Calculated values of degree of spin polarisation near the Fermi level and lattice parameter a are given below for 8 crystals of space group Pmmm that contain copper. All calculations were performed with PBEsol in GPAW.

```
crystal      degree of spin polarisation (%)   a (Å)
CoNiCu2                                   67  2.4588
CoCu3                                     63  2.4613
Co3Cu2Ru                                  45  2.4682
TiCoCu2                                   19  2.5548
AlCoCu                                    62  2.5864
MnCu3                                     48  2.6016
CoCu2Pt                                   71  2.6473
Fe2Ni2CuPt3                               55  3.7243
```

Across the table, the degree of spin polarisation near the Fermi level shows no clear dependence on the lattice parameter a. The largest lattice parameter a in the table is found for Fe2Ni2CuPt3 (3.7243 Å), the smallest for CoNiCu2 (2.4588 Å). A similar lattice parameter a, 2.5548 Å for TiCoCu2 and 2.5864 Å for AlCoCu, is accompanied by a clearly different degree of spin polarisation near the Fermi level: 19 % and 62 % respectively.